In this table you will find 9 nickel-doped crystals. I computed their substitution energy and distance to the site's neighbours with PBE, running GPAW.

| crystal | crystal structure | defect | substitution energy (eV) | mean distance to neighbours (Å) |
|---|---|---|---|---|
| AlGa2As3 | I-4m2 | Ni-doped, cell of 30 atoms | 1.751 | 2.36 |
| MgCuP | Pnma | Ni-doped, cell of 24 atoms | −0.371 | 2.40 |
| CaBe2Ge2 | P4/nmm | Ni-doped, cell of 30 atoms | −0.475 | 2.41 |
| YGa5Co | P4/mmm | Ni-doped, cell of 28 atoms | −0.030 | 2.50 |
| Al4RhIr | I4/mmm | Ni-doped, cell of 24 atoms | 0.939 | 2.57 |
| W3MoSi8 | Pmmm | Ni-doped, cell of 24 atoms | 1.352 | 2.60 |
| Li3Au | Fm-3m | Ni-doped, cell of 32 atoms | 2.009 | 2.66 |
| Al5CuWMo | P4/mmm | Ni-doped, cell of 32 atoms | 0.125 | 2.70 |
| MgCuAs | P4/nmm | Ni-doped, cell of 24 atoms | −0.306 | 2.72 |

If there is a connection between distance to the site's neighbours and substitution energy in these crystals, the table does not show it clearly. I find the highest substitution energy for Ni-doped Li3Au, at 2.009 eV, and the lowest for Ni-doped CaBe2Ge2, at −0.475 eV. Among the 3 crystals that contain copper, the substitution energy averages −0.184 eV. Among the others it averages 0.924 eV.

For the defect energies, atoms are exchanged with the pure elements, and the defects are neutral.